The table lists distance to the site's neighbours, density of states near the Fermi level and change in volume per atom for 6 iodine-doped crystals, calculated at the PBEsol level with GPAW.

```json
[
  {"crystal": "Se", "crystal structure": "Pm-3m", "defect": "I-doped, cell of 64 atoms", "mean distance to neighbours (Å)": 2.9741, "DOS within 0.4 eV of the Fermi level (states/eV per atom)": 0.5, "change in volume (%)": 1.2},
  {"crystal": "Hg2TeS", "crystal structure": "R3m", "defect": "I-doped, cell of 28 atoms", "mean distance to neighbours (Å)": 3.0525, "DOS within 0.4 eV of the Fermi level (states/eV per atom)": 0.1, "change in volume (%)": 1.3},
  {"crystal": "ReMoTe2S2", "crystal structure": "Imm2", "defect": "I-doped, cell of 24 atoms", "mean distance to neighbours (Å)": 2.6319, "DOS within 0.4 eV of the Fermi level (states/eV per atom)": 0.4, "change in volume (%)": 1.9},
  {"crystal": "TiWBSe", "crystal structure": "P-6m2", "defect": "I-doped, cell of 32 atoms", "mean distance to neighbours (Å)": 2.8705, "DOS within 0.4 eV of the Fermi level (states/eV per atom)": 0.4, "change in volume (%)": 2.0},
  {"crystal": "Cu3Se2", "crystal structure": "Cmm2", "defect": "I-doped, cell of 30 atoms", "mean distance to neighbours (Å)": 2.8665, "DOS within 0.4 eV of the Fermi level (states/eV per atom)": 0.4, "change in volume (%)": 2.5},
  {"crystal": "GaInSe2", "crystal structure": "P4/mmm", "defect": "I-doped, cell of 32 atoms", "mean distance to neighbours (Å)": 2.9945, "DOS within 0.4 eV of the Fermi level (states/eV per atom)": 0.4, "change in volume (%)": 2.8}
]
```

Among these crystals, I-doped GaInSe2 shows the largest change in volume per atom and I-doped Se the smallest, with 2.8 % and 1.2 %. Sorting by density of states near the Fermi level reveals no consistent pattern in the change in volume per atom.